# Computed values of density and volume per atom for elemental crystals

Calculations with PBE+D3(BJ) in the unnamed plane-wave code yield the density and volume per atom of 11 elemental crystals, which the table collects.

```
crystal  structure  density (g/cm³)  volume per atom (Å³)
P            Pm-3m             3.69                 13.95
C              P-1             2.19                  9.12
Cr        P6_3/mmc             7.45                 11.59
Sn             bcc             7.51                 26.26
Tl             fcc            11.56                 29.35
Ge            Fmmm             6.33                 19.06
Ga            Cmce             5.97                 19.39
B              hcp             2.05                  8.75
Ru             bcc            12.09                 13.89
Cs        P6_3/mmc             2.05                107.56
F             C2/c             1.83                 17.25
```

No tendency connects the volume per atom with the density among these crystals. Dividing the mean atomic mass by the volume per atom yields the density. If the mass is given in u and the volume in Å³, the result times 1.6605 is the density in g/cm³. Of the crystals in the table, Ru has the highest density, 12.09 g/cm³, and F the lowest density, 1.83 g/cm³.